Calculated density and volume per atom are given for 12 elemental crystals. The calculations were done with revPBE+D3(BJ) in GPAW.

```
crystal,density (g/cm³),volume per atom (Å³)
Zn (hcp),7.9,13.71
As (P6/mmm),5.2,23.84
Os (hcp),22.8,13.83
Ti (hcp),5.0,16.01
Fe (bcc),8.3,11.13
B (P4/mmm),1.9,9.62
Si (diamond),2.4,19.67
Ge (Imma),6.7,18.11
Ta (bcc),17.1,17.55
W (bcc),19.5,15.63
Ti (bcc),5.0,15.83
Ru (hcp),12.7,13.25
```

Of all entries, the density of Os is highest (22.8 g/cm³). That of B is lowest (1.9 g/cm³). The volume per atom and the density are not related in any clear way here. The relation used here is simple. Density equals the mean atomic mass divided by the volume per atom. Masses in u and volumes in Å³ give g/cm³ after multiplication by 1.6605. Compare Zn and Os. Their volume per atom is close (13.71 Å³, 13.83 Å³). Their density clearly differs (7.9 g/cm³, 22.8 g/cm³).